# Mean nearest-neighbour distances of crystals of space group Cm

The table lists mean nearest-neighbour distances for 9 crystals of space group Cm, calculated with MACE-MPA-0+D3(BJ) in MACE. Atomic masses were taken from the formulas. They are not calculation output.

```
crystal        mean nearest-neighbour distance (Å)  mean atomic mass (u)
AlGa4InN6                                    1.936                    42
BiSb3Te6                                     3.039                   134
W3MoS8                                       2.407                    75
TaVO5                                        1.819                    45
Al2In3P5                                     2.449                    55
Al3In3Sb3As2P                                2.552                    81
Li4Sn2SO5                                    1.990                    31
TaNbO5                                       1.895                    51
Na3LiC2O6                                    1.628                    16
```

In most pairs of crystals, the one with the larger mean nearest-neighbour distance also has the higher mean atomic mass. Compare Li4Sn2SO5 and TaVO5: mean nearest-neighbour distance is 1.990 Å and 1.819 Å, mean atomic mass is 31 u and 45 u. So Li4Sn2SO5 has the larger mean nearest-neighbour distance but the lower mean atomic mass. Of all entries, BiSb3Te6 shows the largest mean nearest-neighbour distance (3.039 Å) and Na3LiC2O6 the smallest (1.628 Å).